Here we list formation energy and band gap on the k-point mesh for 16 crystals of space group C2. The calculations used PBE+U and were run in VASP 6.6.1. Gaps under 0.1 eV are given as zero. Mean atomic mass comes from the chemical formula, not from the calculations.

```
crystal       mean atomic mass (u)  formation energy (eV/atom)  gap on the k-point mesh (eV)
CaV2F10                         26                      -3.327                          2.13
Li2EuSi6O14                     24                      -3.120                          2.22
NaLi5Mn3F18                     21                      -2.876                          3.15
TbFe3B4O12                      28                      -2.588                          2.47
Li4Cr3AlO8                      21                      -2.574                          3.66
YFe2O4                          38                      -2.475                          2.01
V2Co2O3F9                       27                      -2.464                          0.00
MgMn7Cr4O16                     31                      -2.257                          1.38
Li10CoSn3O12                    26                      -2.103                          2.11
Sr4Fe9O17                       38                      -2.087                          0.17
CaCo3Ge4O12                     35                      -2.030                          1.85
RbCoGe3O8                       38                      -1.963                          1.80
LiCoAs2O7                       30                      -1.690                          1.49
Ca4Ni9O17                       32                      -1.598                          0.00
Na3GdI6                         99                      -1.560                          3.18
Ni2Pb3O8                        67                      -1.111                          0.00
```

In most cases, the formation energy is higher where the mean atomic mass is higher. This is a tendency, not a rule. YFe2O4 is an exception. Its mean atomic mass is higher than that of LiCoAs2O7 (38 u against 30 u). Yet its formation energy is lower: -2.475 eV/atom against -1.690 eV/atom. Ni2Pb3O8 has the highest formation energy in the table, -1.111 eV/atom. CaV2F10 has the lowest formation energy, -3.327 eV/atom.

The calculations cannot tell whether each crystal can be made. Some of them are known only from calculations.